Table of calculated elastic constant C33 and volume per atom: crystals of space group I-4m2

We calculate the elastic constant C33 and volume per atom of 15 crystals of space group I-4m2 with PET-OMat-S, using UPET, and collect the values in the table below.

| crystal | C33 (GPa) | volume per atom (Å³) |
|---|---|---|
| HfPtRuSi2 | 353 | 15.65 |
| ZrSi6C7 | 340 | 11.27 |
| TiCoNiSi2 | 296 | 12.87 |
| TiAgRu2 | 272 | 14.98 |
| YFeNiSi2 | 240 | 14.80 |
| ZrHfO4 | 226 | 14.36 |
| CaCoNiSi2 | 177 | 15.14 |
| CeFeCoGe2 | 169 | 16.51 |
| LaCoAgSi2 | 155 | 18.03 |
| Al2InAs2P | 94 | 24.37 |
| AlGa2Sb2P | 82 | 26.88 |
| In5As4N | 76 | 26.35 |
| ZnCd4TeS4 | 65 | 26.67 |
| BaNiCuAs2 | 50 | 20.73 |
| Hg5Te2S3 | 50 | 30.71 |

A larger volume per atom tends to go with a lower elastic constant C33 in this table. Counter to this tendency, the elastic constant C33 of HfPtRuSi2 (353 GPa) is higher than that of ZrHfO4 (226 GPa), even though the volume per atom of HfPtRuSi2 is larger (15.65 Å³ vs 14.36 Å³). Among the 6 crystals that contain silicon, the mean elastic constant C33 is 260 GPa, against 120 GPa for all other entries.